**Mean nearest-neighbour distance, density and Fermi velocity in a set of crystals that contain rhodium**

The table lists 10 crystals that contain rhodium with their mean nearest-neighbour distance, density and Fermi velocity, calculated with PBEsol in CP2K 2026.2.

```
crystal              mean nearest-neighbour distance (Å)  density (g/cm³)  mean Fermi velocity (×10⁵ m/s)
PtRh (R-3m)                                       2.7262           17.201                             4.3
PtRhMo2 (Pmm2)                                    2.7158           13.929                             5.4
RhRu (WC type)                                    2.6562           12.460                             4.8
RhRu (R-3m)                                       2.6747           12.456                             6.4
RhRu (CsCl type)                                  2.6325           12.059                             3.1
NbRh3 (Cu3Au type)                                2.7283           11.610                             5.4
Rh2P (antifluorite)                               2.3815            9.454                             8.8
NbAlRh2 (P4/mmm)                                  2.6271            9.378                             5.9
RhTe (zinc blende)                                2.5648            7.368                             6.2
Al3Rh (R-3m)                                      2.6142            5.013                             5.9
```

Of all entries, NbRh3 has the largest mean nearest-neighbour distance (2.7283 Å) and Rh2P has the smallest (2.3815 Å). The density and the mean nearest-neighbour distance tend to rise together: a higher density usually means a larger mean nearest-neighbour distance. RhRu (WC type) and NbRh3 go against this tendency: RhRu (WC type) has the higher density (12.460 g/cm³ against 11.610 g/cm³), yet its mean nearest-neighbour distance, 2.6562 Å, is smaller than that of NbRh3, 2.7283 Å.